On the shear modulus, transverse speed of sound and bulk modulus of elemental crystals

The following table holds the shear modulus, transverse speed of sound and bulk modulus of 9 elemental crystals. Each value was obtained from a PET-OMat-S calculation in UPET.

```json
[
  {"crystal": "C", "structure": "Ia-3", "shear modulus (GPa)": 528.9, "transverse speed of sound (km/s)": 12.22, "bulk modulus (GPa)": 389.82},
  {"crystal": "Si", "structure": "C2/m", "shear modulus (GPa)": 51.8, "transverse speed of sound (km/s)": 4.85, "bulk modulus (GPa)": 79.26},
  {"crystal": "Ru", "structure": "fcc", "shear modulus (GPa)": 165.1, "transverse speed of sound (km/s)": 3.69, "bulk modulus (GPa)": 293.09},
  {"crystal": "Ni", "structure": "I4/mmm", "shear modulus (GPa)": 93.3, "transverse speed of sound (km/s)": 3.21, "bulk modulus (GPa)": 207.10},
  {"crystal": "Co", "structure": "hcp", "shear modulus (GPa)": 93.2, "transverse speed of sound (km/s)": 3.21, "bulk modulus (GPa)": 150.62},
  {"crystal": "Cu", "structure": "hcp", "shear modulus (GPa)": 48.1, "transverse speed of sound (km/s)": 2.32, "bulk modulus (GPa)": 142.71},
  {"crystal": "Pd", "structure": "Fd-3m", "shear modulus (GPa)": 57.9, "transverse speed of sound (km/s)": 2.30, "bulk modulus (GPa)": 150.93},
  {"crystal": "Ta", "structure": "bcc", "shear modulus (GPa)": 34.4, "transverse speed of sound (km/s)": 1.45, "bulk modulus (GPa)": 187.34},
  {"crystal": "Tl", "structure": "bcc", "shear modulus (GPa)": 3.6, "transverse speed of sound (km/s)": 0.58, "bulk modulus (GPa)": 26.27}
]
```

Crystals with a higher shear modulus tend to have a higher bulk modulus as well. Si and Ta form an exception. The shear modulus of Si (51.8 GPa) is higher than that of Ta (34.4 GPa). Even so, the bulk modulus of Si (79.26 GPa) is lower than that of Ta (187.34 GPa). Among these crystals, C reaches the highest bulk modulus. The crystal with the lowest bulk modulus is Tl.